The table covers 7 crystals of two elements. Its columns give the basal-plane Drude plasma energy, volume per atom and c-axis product of resistivity and mean free path, as calculated with r2SCAN in the unnamed code.

```
crystal  structure  basal-plane Drude plasma energy (eV)  volume per atom (Å³)  c-axis product of resistivity and mean free path (×10⁻¹⁶ Ω m²)
Ti2S      P6_3/mmc                                 1.929                  16.1                                                            30.0
Zr3Sn       I4/mmm                                 4.136                  22.6                                                            17.6
ScAu2       I4/mmm                                 4.784                  18.3                                                            17.2
AgPd        P4/nmm                                 6.446                  16.0                                                            12.3
Hf2Ge       I4/mcm                                 2.867                  19.2                                                            11.2
AlCu2       P4/nmm                                 9.982                  13.3                                                             8.5
Al2Cu       P4/mmm                                 7.559                  15.9                                                             8.1
```

The basal-plane Drude plasma energy and the volume per atom tend to move in opposite directions. A higher basal-plane Drude plasma energy usually goes with a smaller volume per atom. Zr3Sn goes against this tendency when set beside Ti2S. Its basal-plane Drude plasma energy is higher (4.136 eV against 1.929 eV). Its volume per atom is larger (22.6 Å³ against 16.1 Å³). Zr3Sn has the largest volume per atom in the table (22.6 Å³). The smallest belongs to AlCu2 (13.3 Å³).